Below are the volume per atom and density of 13 crystals of space group R3m that contain sulfur. We calculated them with CHGNet 0.3.0, using the chgnet package. Unlike the other values, the mean atomic mass is simply worked out from the formula.

```
crystal,volume per atom (Å³),mean atomic mass (u),density (g/cm³)
Cu3TeS3Cl,20.49,56.2,4.56
Hg5TeSeS3,29.27,130.6,7.41
GeSnTeS,26.53,87.8,5.49
Zn2Cd2HgS5,23.85,71.6,4.99
CdHgTeS,31.04,118.2,6.32
Zn3SeS2,21.34,56.5,4.40
NiS,13.81,45.4,5.46
ZnHgS2,23.46,82.5,5.84
GaAuTeS,26.38,106.6,6.71
MgCdTeS,29.20,74.1,4.21
Cs2CdSeSO6,18.99,53.2,4.65
ZnS,20.24,48.7,4.00
MgZn4S5,20.81,44.6,3.56
```

CdHgTeS has the largest volume per atom in the table, at 31.04 Å³. NiS has the smallest volume per atom, at 13.81 Å³. Crystals with a higher mean atomic mass tend to have a larger volume per atom as well. The rule is not strict. Cs2CdSeSO6 and MgZn4S5 break the pattern. With 53.2 u against 44.6 u, Cs2CdSeSO6 has the higher mean atomic mass. Its volume per atom of 18.99 Å³ is smaller than the 20.81 Å³ of MgZn4S5. The same happens with GaAuTeS and MgCdTeS. Of the two, GaAuTeS has the higher mean atomic mass: 106.6 u as against 74.1 u. But the volume per atom of GaAuTeS is smaller than that of MgCdTeS, at 26.38 Å³ as against 29.20 Å³.